We calculated density of states near the Fermi level and change in volume per atom for 18 point defects in crystals that contain boron. The method was PBEsol, and the program was VASP.

| crystal | crystal structure | defect | DOS within 0.4 eV of the Fermi level (states/eV per atom) | change in volume (%) |
|---|---|---|---|---|
| B8PN7 | Pm | 6.25% Si | 0.055 | 3.61 |
| LaB6 | Pm-3m | Zr-doped, cell of 56 atoms | 0.136 | −0.34 |
| BAsC2 | Pmm2 | 6.25% O, +1% biaxial strain in the (100) plane | 0.141 | 2.79 |
| HfB2 | P6/mmm | Mo-doped, cell of 24 atoms | 0.165 | −1.60 |
| MgScB4 | Pmmm | Cu-doped, cell of 24 atoms | 0.211 | −1.56 |
| MgHfB4 | Pmmm | Li-doped, cell of 24 atoms | 0.232 | −0.78 |
| OsB2 | Pmmn | 6.25% C | 0.255 | −0.39 |
| GaBSb2 | R3m | 25% Sn | 0.265 | 3.30 |
| LuNi2B2C | I4/mmm | 25% Al | 0.352 | 4.13 |
| LaIr3B2 | P6/mmm | 16.7% Ba | 0.366 | 0.38 |
| Mo5B6 | Cmmm | 10% V | 0.395 | −1.14 |
| YNi2B2C | I4/mmm | 10% Cu | 0.416 | 0.64 |
| FeNiB2 | Amm2 | Ag-doped, cell of 24 atoms | 0.454 | 3.81 |
| MoB2 | P6/mmm | Al-doped, cell of 24 atoms | 0.482 | 5.06 |
| ScRh3B | Pm-3m | 12.5% C | 0.502 | −0.24 |
| AlFe2B2 | Cmmm | 10% N | 0.505 | 1.81 |
| W2B | I4/mcm | Ti-doped, cell of 24 atoms | 0.521 | −0.21 |
| YRu3B2 | P6/mmm | 25% Lu | 0.657 | −0.34 |

For the change in volume per atom, Mo-doped HfB2 marks the low end of the table and Al-doped MoB2 the high end. In these data, the change in volume per atom does not follow the density of states near the Fermi level in any clear way. Averaged over the 3 crystals that contain nickel, the change in volume per atom is 2.86 %. The remaining crystals give 0.69 %.